## Crystals of space group P4mm that contain selenium and their density and elastic constant C12

This page gathers density and elastic constant C12 for 6 crystals of space group P4mm that contain selenium. None of these numbers are measured. They come from PET-OMat-S calculations run in UPET.

| crystal | density (g/cm³) | C12 (GPa) |
|---|---|---|
| ZrHfAs3Se | 8.1 | 98.05 |
| Cu3Se2 | 6.8 | 46.98 |
| KNaLi2Se2 | 2.8 | 7.73 |
| NaLiCu2Se2 | 4.8 | 12.38 |
| Cu3TeSe | 7.3 | 47.69 |
| NaLiAg2Se2 | 5.3 | 16.21 |

Among these crystals, ZrHfAs3Se has the highest density (8.1 g/cm³) and KNaLi2Se2 the lowest (2.8 g/cm³). Sorting the crystals by elastic constant C12 gives exactly the same order as sorting them by density, without a single exception.